### Density of states near the Fermi level and substitution energy across point defects in crystals that contain barium

The following table gathers the density of states near the Fermi level and substitution energy of 15 point defects in crystals that contain barium. All values come from calculations with r2SCAN, carried out in GPAW.

| crystal | crystal structure | defect | DOS within 0.4 eV of the Fermi level (states/eV per atom) | substitution energy (eV) |
|---|---|---|---|---|
| BaGa2H2 | P-3m1 | Si-doped, cell of 30 atoms | 0.11 | 0.562 |
| BaAl4 | I4/mmm | Zn-doped, cell of 25 atoms | 0.24 | −0.135 |
| BaPtSi3 | I4mm | La-doped, cell of 25 atoms | 0.31 | −1.258 |
| BaGa6Ir | P4/mmm | La-doped, cell of 32 atoms | 0.36 | −0.841 |
| Ba5Al5Pb | P-6m2 | Sr-doped, cell of 33 atoms | 0.37 | −0.041 |
| BaPtP | P2_13 | Sr-doped, cell of 24 atoms | 0.37 | 0.037 |
| BaMg2Tl | Heusler | Sn-doped, cell of 32 atoms | 0.38 | −0.211 |
| BaCu2As2 | I4/mmm | Sn-doped, cell of 25 atoms | 0.40 | 0.678 |
| BaAl9Fe2 | P6/mmm | Ni-doped, cell of 24 atoms | 0.42 | −1.388 |
| Ba3Al3Ga2 | P6_3/mmc | K-doped, cell of 32 atoms | 0.43 | 1.170 |
| BaAlSi | P-6m2 | La-doped, cell of 24 atoms | 0.43 | −0.424 |
| BaRh2As2 | I4/mmm | P-doped, cell of 25 atoms | 0.67 | −0.391 |
| Ba3NaN | P6_3/mmc | C-doped, cell of 30 atoms | 0.70 | 2.681 |
| BaMg2 | P6_3/mmc | Ca-doped, cell of 36 atoms | 0.75 | 0.061 |
| BaRh2 | cubic Laves | La-doped, cell of 24 atoms | 0.97 | −2.087 |

In this table, the substitution energy and the density of states near the Fermi level show no clear relation to each other. In the table, C-doped Ba3NaN has the highest substitution energy and La-doped BaRh2 the lowest, with values of 2.681 eV and −2.087 eV respectively.

We treat the defects as neutral, with energies that refer to exchanging atoms with the pure elements.